### Results for crystals with the rock-salt structure: band gaps

GPAW was used with r2SCAN+D3(BJ) to calculate the band gaps of 14 crystals with the rock-salt structure. The table gives the results. Before these calculations, the structures had been relaxed with PBEsol. The mean atomic mass comes from the formula alone. No calculation is needed for it.

```
crystal  band gap (eV)  mean atomic mass (u)
SnAs               0.0                 96.82
SrTe               2.1                107.61
ZnO                1.5                 40.69
CsF                6.2                 75.95
CsI                4.6                129.91
RbBr               5.0                 82.69
CsBr               5.0                106.41
KBr                5.1                 59.50
CsCl               5.6                 84.18
AgCl               1.4                 71.66
RbCl               5.7                 60.46
NaCl               6.0                 29.22
AlAs               0.0                 50.95
RbI                4.6                106.18
```

The band gap and the mean atomic mass are not clearly related here. With 5.0 eV and 5.1 eV, the band gap of CsBr and KBr is nearly the same. The mean atomic mass of CsBr is 106.41 u, that of KBr is 59.50 u.